Here 10 crystals that contain beryllium are listed with volume per atom and density. These values were calculated in MACE with MACE-MPA-0. The mean atomic mass is taken from the formula, not from the calculations.

| crystal | structure | volume per atom (Å³) | density (g/cm³) | mean atomic mass (u) |
|---|---|---|---|---|
| BeCdSnPbAs4 | I-4 | 26.43 | 5.9 | 93.4 |
| ZnBeTe2 | P3m1 | 26.33 | 5.2 | 82.4 |
| Be2Cd2TeS3 | P3m1 | 21.57 | 4.5 | 58.3 |
| ZnBeSe2 | P3m1 | 20.71 | 4.7 | 58.1 |
| Be2PbS3 | P-3m1 | 16.40 | 5.4 | 53.6 |
| BeAu4O6 | R-3m | 15.10 | 8.9 | 81.2 |
| LiBe2SiGe | P4/nmm | 14.31 | 2.9 | 25.1 |
| Zn2BeHg2O5 | C2/m | 13.33 | 7.7 | 62.1 |
| BeSiCO | I2_12_12_1 | 9.34 | 2.9 | 16.3 |
| BeO | zinc blende | 7.03 | 3.0 | 12.5 |

The volume per atom ranges from 7.03 Å³ for BeO to 26.43 Å³ for BeCdSnPbAs4. In most pairs of crystals, the one with the larger volume per atom also has the higher mean atomic mass. The tendency fails for Be2PbS3 and Zn2BeHg2O5. The volume per atom is 16.40 Å³ for Be2PbS3 and 13.33 Å³ for Zn2BeHg2O5. The mean atomic mass is 53.6 u for Be2PbS3 and 62.1 u for Zn2BeHg2O5, so that of Be2PbS3 is lower. In the table, 4 crystals contain oxygen. Their mean volume per atom is 11.20 Å³, against 20.96 Å³ for the rest.